### Films with (110) faces and their minimum direct gap, ionisation energy and electron affinity

We used VASP 6.6.1 with SCAN to calculate the minimum direct gap, ionisation energy and electron affinity of 15 films with (110) faces. The table shows the values. Structural relaxation had been done with PBE before these calculations.

| crystal | crystal structure | film | minimum direct gap (eV) | ionisation energy (eV) | electron affinity (eV) |
|---|---|---|---|---|---|
| PbS(110) | rock salt | 10.6 Å | 0.2 | 4.549 | 4.335 |
| PbSe(110) | rock salt | 15.4 Å | 0.4 | 4.699 | 4.273 |
| TiPtSi(110) | half-Heusler | 10.4 Å | 0.2 | 4.386 | 4.192 |
| InAs(110) | zinc blende | 8.8 Å | 1.0 | 5.100 | 4.132 |
| GaAs(110) | zinc blende | 12.2 Å | 1.0 | 5.098 | 4.093 |
| Ge(110) | diamond | 18.3 Å, H-capped | 0.5 | 4.445 | 4.035 |
| AlCuS2(110) | I-42d | 9.4 Å | 1.9 | 5.703 | 3.987 |
| InSb(110) | – | 9 Å, Sb at the surface | 0.7 | 4.701 | 3.961 |
| HgTe(110) | zinc blende | 4.7 Å | 1.3 | 5.162 | 3.906 |
| SiGe(110) | zinc blende | 11.9 Å, H-capped | 1.3 | 4.713 | 3.433 |
| AlN(110) | zinc blende | 7.8 Å | 3.2 | 5.698 | 2.992 |
| SiO2(110) | C222_1 | 4.4 Å | 6.1 | 8.780 | 2.692 |
| MgSiN2(110) | I-42d | 9.8 Å | 3.2 | 5.540 | 2.547 |
| NaBr(110) | rock salt | 6.4 Å | 4.1 | 6.095 | 1.976 |
| YN(110) | rock salt | 6.9 Å | 1.2 | 2.954 | 1.743 |

The electron affinity tends to be smaller in crystals whose minimum direct gap is larger. AlN(110) and YN(110) go against this tendency. The minimum direct gap of AlN(110) is larger (3.2 eV against 1.2 eV), yet its electron affinity is larger (2.992 eV against 1.743 eV).

The 3 crystals that contain nitrogen have a mean electron affinity of 2.427 eV. The others have a mean of 3.751 eV. PbS(110) has the largest electron affinity, at 4.335 eV, and YN(110) the smallest, at 1.743 eV.